**Calculated densities of states near the Fermi level for crystals of four elements**

Calculated values of densities of states near the Fermi level follow for 8 crystals of four elements. Method: revPBE+D3(BJ). Program: Quantum ESPRESSO 7.5. The crystal structures were relaxed beforehand with PBE+D3(BJ). The mean atomic mass is not a calculated result. It follows from the formula.

| crystal | DOS within 0.2 eV of the Fermi level (states/eV per atom) | mean atomic mass (u) |
|---|---|---|
| GaSbTeSe2 (R3m) | 0.15 | 95.4 |
| InB3SbN3 (Pmm2) | 0.18 | 38.9 |
| Sn2TeSeS2 (P3m1) | 0.24 | 84.7 |
| InGeSbSe4 (R3m) | 0.36 | 89.3 |
| GeBiSbSe4 (R3m) | 0.39 | 102.8 |
| AgSbI2Cl2 (P3m1) | 0.47 | 92.4 |
| AuBiPF (P3m1) | 0.51 | 114.0 |
| AuSbI2Cl2 (P3m1) | 0.60 | 107.2 |

The trend is positive. Crystals whose mean atomic mass is higher usually show a higher density of states near the Fermi level. GaSbTeSe2 and Sn2TeSeS2 go against this. GaSbTeSe2 has the higher mean atomic mass (95.4 u against 84.7 u), yet its density of states near the Fermi level is lower: 0.15 states/eV per atom against 0.24 states/eV per atom. The density of states near the Fermi level of AuSbI2Cl2 is the highest in the set (0.60 states/eV per atom). The density of states near the Fermi level of GaSbTeSe2 is the lowest (0.15 states/eV per atom). For crystals that contain selenium (4 of them), the average density of states near the Fermi level is 0.28 states/eV per atom. For the others it is 0.44 states/eV per atom.